Below are surface energy and mean nearest-neighbour distance of 12 films with (110) faces. None of the values is measured. They were computed in the unnamed code with r2SCAN.

```
crystal        crystal structure    film  surface energy (J/m²)  mean nearest-neighbour distance (Å)
AuSbTe(110)                 C2/c   4.2 Å                    0.1                                2.696
SnSeS(110)                  Imma  13.5 Å                    0.3                                2.582
Sr2MgSb2(110)             Cmc2_1   9.2 Å                    0.8                                2.962
Th3LaZn2(110)               Fmm2   4.8 Å                    1.0                                2.932
InN(110)               rock salt   6.6 Å                    1.8                                2.211
Al2CuRu(110)              P4/mmm   4.3 Å                    1.9                                2.538
ZrSi2(110)                  Fddd   6.6 Å                    2.0                                2.488
NiCu(110)                 P4/mmm  10.3 Å                    2.2                                2.443
ZrRu(110)              CsCl type  13.7 Å                    2.3                                2.756
Nb8Au(110)                I4/mmm  20.5 Å                    2.6                                2.808
Ta8Co(110)                I4/mmm  13.5 Å                    2.7                                2.729
ZrN(110)               rock salt   4.8 Å                    2.9                                2.220
```

For mean nearest-neighbour distance, Sr2MgSb2(110) leads with 2.962 Å. InN(110) comes last with 2.211 Å. Knowing the surface energy of a crystal here says little about its mean nearest-neighbour distance.